Crystals that contain germanium: minimum direct gaps

Calculations with r2SCAN+rVV10 in VASP gave the minimum direct gaps of 15 crystals that contain germanium, which are listed here. The geometries used here had been relaxed with r2SCAN. The mean atomic mass is not a calculated result but follows from the formula.

| crystal | structure | mean atomic mass (u) | minimum direct gap (eV) |
|---|---|---|---|
| ZrSi2GeO8 | P3 | 29.00 | 5.181 |
| Zr2SiGeO8 | I-4 | 34.26 | 4.822 |
| Zr6TiGeO16 | C2 | 38.49 | 4.084 |
| MgCdSiGeO6 | R3 | 33.34 | 4.005 |
| Tl6SiGeF14 | Cmmm | 72.41 | 3.860 |
| Si2GeSnO8 | Immm | 31.29 | 3.329 |
| HfSi2GeO8 | Immm | 36.27 | 3.265 |
| GeSnO4 | P321 | 42.56 | 2.879 |
| ZrGeO4 | Cmmm | 37.98 | 1.916 |
| BaSr2Ge3O9 | P4/mmm | 44.96 | 1.071 |
| SiGe | Cm | 50.36 | 0.926 |
| HfGeTe4 | Cmc2_1 | 126.92 | 0.684 |
| Si5Ge7 | Cm | 54.07 | 0.591 |
| CsGeI2Br | P4/mmm | 107.85 | 0.558 |
| SiGePb2O8 | I-4 | 53.59 | 0.331 |

The minimum direct gap ranges from 0.331 eV for SiGePb2O8 to 5.181 eV for ZrSi2GeO8. As a rule, though with exceptions, the crystals with a larger minimum direct gap have a lower mean atomic mass. The tendency does not hold for Tl6SiGeF14 and ZrGeO4. Although Tl6SiGeF14 has the larger minimum direct gap, 3.860 eV compared with 1.916 eV, its mean atomic mass of 72.41 u is higher than the 37.98 u of ZrGeO4. Likewise, Zr6TiGeO16 has a larger minimum direct gap than Si2GeSnO8 (4.084 eV and 3.329 eV, respectively), while the mean atomic mass of Zr6TiGeO16 (38.49 u) is higher than that of Si2GeSnO8 (31.29 u). The 4 crystals that contain zirconium have a mean minimum direct gap of 4.001 eV, the others one of 1.954 eV.